# Films with (100) faces that contain oxygen: band gap and surface energy

The band gap and surface energy below are computed values. We got them with PBEsol in VASP, for 16 films with (100) faces that contain oxygen.

```
crystal          crystal structure    film  band gap (eV)  surface energy (J/m²)
InHO2(100)                  Pmn2_1   4.9 Å           1.48                   1.38
HfTiO4(100)                   C2/m  18.1 Å           3.39                   1.00
TaNO(100)                     C2/m  18.6 Å           2.15                   1.06
Y2TeO2(100)                 I4/mmm   9.7 Å           0.00                   1.33
MgTa2O6(100)              P4_2/mnm   4.7 Å           3.30                   1.17
Na3VO4(100)                  I-42m   5.0 Å           2.81                   0.69
Ti2O3(100)                    Pnma  15.6 Å           0.00                   1.56
Ta2O5(100)                    Pmmn   9.6 Å           2.28                   0.82
ZrHfO4(100)                  I-4m2   6.0 Å           3.62                   1.06
RhO2(100)                   rutile   8.9 Å           0.00                   1.81
ZrSiO4(100)                  I-4m2   3.7 Å           3.78                   0.74
MgSiO3(100)                   C2/m  12.3 Å           4.51                   0.24
TeO2(100)                 P4_32_12   9.6 Å           2.66                   0.48
NbVO4(100)                 P-42_1m   4.7 Å           0.00                   1.10
AlIn2Cu3O6(100)               C2/m  14.1 Å           0.16                   1.79
ZrTiO4(100)                 Pmn2_1   5.8 Å           4.09                   0.38
```

For the surface energy, the two ends are RhO2(100) at 1.81 J/m² and MgSiO3(100) at 0.24 J/m². The band gap and the surface energy mostly pull in opposite directions. The crystals with the larger band gap tend to have the lower surface energy. The trend isn't perfect. Compare ZrHfO4(100) with TeO2(100). Band gap: 3.62 eV and 2.66 eV. Surface energy: 1.06 J/m² and 0.48 J/m². So ZrHfO4(100) has the larger band gap, but its surface energy is higher.